Here we turn to 16 films that contain nitrogen, whose mean nearest-neighbour distance and surface energy were calculated with PET-OMat-S+D3(BJ). All calculations were made in UPET 0.3.1, and the table below sets out the results.

```
crystal           crystal structure    film  mean nearest-neighbour distance (Å)  surface energy (J/m²)
Ca2IN(11-20)                   R-3m   3.8 Å                                2.483                  0.575
Al2PN(11-20)                    R3m   5.2 Å                                1.970                  1.085
Sc4AlN5(010)                   Immm   4.4 Å                                2.111                  1.518
GaInN2(010)                  Pmc2_1   5.9 Å                                1.967                  1.618
ScIn2N3(100)                 Cmc2_1  10.7 Å                                2.098                  1.674
LuN(001)                  rock salt  11.9 Å                                2.298                  1.680
ScAl2InN4(11-20)               P3m1   8.3 Å                                1.938                  1.756
TaNO(001)                    P2_1/c   5.1 Å                                1.925                  1.955
Si2N2O(110)                  Cmc2_1  18.9 Å                                1.664                  2.127
MgSiN2(100)                  Pna2_1   5.3 Å                                1.746                  2.156
LiPN2(110)                    I-42d   4.8 Å                                1.686                  2.339
Sc3InN4(010)                   C2/m   6.5 Å                                2.092                  2.673
YN(110)                   rock salt   5.2 Å                                2.350                  2.806
Si2GeN4(010)                 P2_1/m   4.5 Å                                1.703                  2.838
Sc2AlN3(001)                   Immm  13.9 Å                                2.092                  3.127
Sc3In2N5(100)                  C2/m   9.3 Å                                2.106                  3.132
```

Between the surface energy and the mean nearest-neighbour distance no clear relation can be seen in this table. The surface energy of YN(110) (2.806 J/m²) is close to that of Si2GeN4(010) (2.838 J/m²). Their mean nearest-neighbour distance, however, differs clearly, 2.350 Å against 1.703 Å.